## Minimum direct gap and ionisation energy of films that contain aluminium

The table lists the minimum direct gap and ionisation energy of 6 films that contain aluminium. We calculate all values with PBE+D3(BJ) in SIESTA. We first relax all structures with LDA and then carry out the calculations on them.

```
crystal             crystal structure    film  minimum direct gap (eV)  ionisation energy (eV)
AlP(10-10)                   wurtzite  16.6 Å                      1.9                   5.528
Al3In2As3P2(11-20)                R3m   8.1 Å                      1.5                   5.200
Al3GaSbAs3(010)                    Cm  10.2 Å                      1.0                   4.948
AlAs(10-10)                  wurtzite  13.8 Å                      1.7                   5.228
AlGaO3(11-20)                     R3c   9.7 Å                      2.4                   6.985
AlB3As2P2(11-20)                  R3m   8.5 Å                      0.9                   5.009
```

- Crystals with a larger minimum direct gap tend to have a higher ionisation energy as well.
- Al3GaSbAs3(010) does not follow this trend. Its minimum direct gap is larger than that of AlB3As2P2(11-20) (1.0 eV against 0.9 eV), but its ionisation energy is lower (4.948 eV against 5.009 eV).
- AlGaO3(11-20) has the highest ionisation energy in the table (6.985 eV), and Al3GaSbAs3(010) has the lowest ionisation energy (4.948 eV).